A table of mean nearest-neighbour distance and surface energy for films with (100) faces that contain oxygen

We calculated the mean nearest-neighbour distance and surface energy for 7 films with (100) faces that contain oxygen and collected the results in the table below. The method was MACE-MPA-0, and the program was MACE 0.3.16.

```
crystal	crystal structure	film	mean nearest-neighbour distance (Å)	surface energy (J/m²)
TiTaO4(100)	I-4m2	5.9 Å	1.91	0.778
ZrO2(100)	P2_1/c	10.1 Å	2.07	1.300
SiGeO4(100)	Cmmm	6.1 Å	1.76	0.933
NaAgO2(100)	C2/m	5.6 Å	2.14	0.240
SiGeN2O(100)	P2_1	9.6 Å	1.69	1.589
LaScO3(100)	Pnma	5.8 Å	2.09	1.012
LaClO(100)	P4/nmm	8.1 Å	2.55	0.658
```

As a rule, a higher surface energy went along with a smaller mean nearest-neighbour distance in this table. The rule was a tendency, and it had exceptions. The trend breaks for ZrO2(100) and SiGeO4(100). Although the surface energy of ZrO2(100) is higher (1.300 J/m², compared with 0.933 J/m² for SiGeO4(100)), the mean nearest-neighbour distance of ZrO2(100) is larger (2.07 Å, compared with 1.76 Å). Of all the crystals, LaClO(100) had the largest mean nearest-neighbour distance (2.55 Å), while SiGeN2O(100) had the smallest (1.69 Å).